The calculations cover 7 crystals of space group R-3m. They were run with MS2 in GPAW. The table collects the resulting band gaps. The atomic positions and cells had already been relaxed with PBEsol. Mean atomic mass needs no calculation of the crystal. The formula fixes it.

\begin{tabular}{lrr}
\hline
crystal & mean atomic mass (u) & band gap (eV) \\
\hline
NaClF2 & 24.1 & 3.64 \\
NaBrF2 & 35.2 & 3.24 \\
LiYS2 & 40.0 & 2.25 \\
MnS & 43.5 & 1.21 \\
NaIF2 & 47.0 & 3.01 \\
NaYSe2 & 67.5 & 2.18 \\
AuSbS2 & 95.7 & 0.00 \\
\hline
\end{tabular}

Crystals with a higher mean atomic mass mostly have a smaller band gap. This is a tendency, not a strict rule. NaIF2 and LiYS2 do not fit the tendency. NaIF2 has a higher mean atomic mass (47.0 u, against 40.0 u for LiYS2). Its band gap is larger all the same (3.01 eV, against 2.25 eV). The largest band gap in the table is that of NaClF2. The smallest is that of AuSbS2. The series NaClF2 3.64 eV, NaBrF2 3.24 eV, NaIF2 3.01 eV replaces one element by the next one down its group. The band gap goes down every time. Among the crystals that contain fluorine, 3 in all, the mean band gap is 3.30 eV. Among the remaining ones it is 1.41 eV.